Table of maximum atomic spin moment and gap between filled and empty levels: nitrogen-doped crystals that contain oxygen

The following table holds 8 nitrogen-doped crystals that contain oxygen together with their maximum atomic spin moment and gap between filled and empty levels, all calculated by me with PBEsol in VASP.

| crystal | crystal structure | defect | max. spin moment of an atom (μB) | gap between filled and empty levels (eV) |
|---|---|---|---|---|
| InCuO2 | R-3m | N-doped, cell of 28 atoms | 0.2 | 0.0 |
| Zn2Al3GaO8 | R-3m | N-doped, cell of 28 atoms | 0.4 | 0.0 |
| BaCaTi2O6 | Amm2 | N-doped, cell of 30 atoms | 0.4 | 0.0 |
| Ta3NbO10 | Amm2 | N-doped, cell of 28 atoms | 0.5 | 0.6 |
| ZrO2 | P2_1/c | N-doped, cell of 24 atoms | 0.5 | 0.4 |
| NaAlH2CO5 | Imma | N-doped, cell of 40 atoms | 0.5 | 1.0 |
| KSrCO3F | P-6m2 | N-doped, cell of 42 atoms | 0.5 | 1.2 |
| SiGeO4 | P2_1 | N-doped, cell of 24 atoms | 0.6 | 0.9 |

In most cases, the crystal with the larger maximum atomic spin moment also has the larger gap between filled and empty levels. One counterexample is N-doped SiGeO4 compared with N-doped KSrCO3F. Its maximum atomic spin moment is larger (0.6 μB versus 0.5 μB), while its gap between filled and empty levels is smaller (0.9 eV versus 1.2 eV).